Computed band gap and mean nearest-neighbour distance for films that contain bromine

Here we have 18 films that contain bromine, and for each one the table lists the band gap and mean nearest-neighbour distance, all calculated with PBE in Quantum ESPRESSO.

```
crystal          crystal structure                     film  band gap (eV)  mean nearest-neighbour distance (Å)
BaBrCl(100)                 P4/nmm                    4.9 Å           5.20                                 3.12
K3BrCl2(001)                  Immm                   20.7 Å           4.21                                 3.17
Na5Br4Cl(100)               I4/mmm                    4.2 Å           3.90                                 2.78
Rb2BrCl(110)                P4/mmm                   14.5 Å           3.87                                 3.47
SrCaBr4(11-20)                R-3m                   10.4 Å           3.73                                 2.98
CsCdBr3(10-10)            P6_3/mmc                   13.7 Å           3.04                                 3.01
TlBr(001)                rock salt                    6.8 Å           3.04                                 3.13
Ag2IBr(100)                 P4/nmm                    8.6 Å           1.45                                 2.70
ZnHgBiBr(11-20)               P3m1                    4.7 Å           1.31                                 2.67
CuBr(110)              zinc blende                   10.1 Å           1.02                                 2.42
ZnCdBrN(11-20)                 R3m                    3.5 Å           0.37                                 2.18
WSBr(001)                    F-43m                    5.0 Å           0.25                                 2.49
CuTe2Br(010)                P2_1/c                    7.2 Å           0.20                                 2.51
Nb4PBr(110)                   P4mm                    7.1 Å           0.00                                 2.60
ScV2BrN2(11-20)              P-6m2                    9.4 Å           0.00                                 2.07
Mg2Zn2BrF7(100)                  –  13 Å, Br at the surface           0.00                                 2.07
Sr2CuBr2O2(100)             I4/mmm                   10.0 Å           0.00                                 2.39
Ti2BrN(11-20)                P-6m2                    4.6 Å           0.00                                 2.18
```

As a rough rule in this table, a larger mean nearest-neighbour distance goes along with a larger band gap, with some exceptions. Take Nb4PBr(110) and ZnCdBrN(11-20), though. The mean nearest-neighbour distance of Nb4PBr(110) is larger, 2.60 Å to 2.18 Å, but its band gap, at 0.00 eV, is smaller than the 0.37 eV of ZnCdBrN(11-20). Split the table into the 4 crystals that contain chlorine and the others, and the mean band gap is 4.29 eV for the first group and 1.03 eV for the second.